Computed mean nearest-neighbour distance and density of crystals that contain tungsten

The following table gives the mean nearest-neighbour distance and density for 12 crystals that contain tungsten. These values come from PET-OMat-S+D3(BJ) calculations carried out in UPET.

```
crystal    structure  mean nearest-neighbour distance (Å)  density (g/cm³)
WSeS           P-6m2                               2.4725            8.705
W3MoSe2S6         Cm                               2.4233            7.617
W2Se3O3         Cmm2                               2.0529            5.098
WMoTe2Se2     Pmn2_1                               2.6111            8.348
W2Se3S        P2_1/m                               2.4712            9.064
W4Se3S5           P1                               2.4366            8.462
WMoTeS3         P3m1                               2.4629            7.336
W4Te3Se5        P3m1                               2.5880            9.703
W3MoSe8         Pmm2                               2.5324            8.880
WSeS            P3m1                               2.4653            8.705
W3MoSe8        P-6m2                               2.5329            8.878
WS3           P4/ncc                               2.2196            4.930
```

The mean nearest-neighbour distance is largest for WMoTe2Se2 (2.6111 Å) and smallest for W2Se3O3 (2.0529 Å). Where the mean nearest-neighbour distance is larger, the density is usually higher too. The trend does not hold for WMoTe2Se2 and W2Se3S. Although the mean nearest-neighbour distance of WMoTe2Se2 is larger (2.6111 Å compared with 2.4712 Å), its density is lower, at 8.348 g/cm³ against 9.064 g/cm³.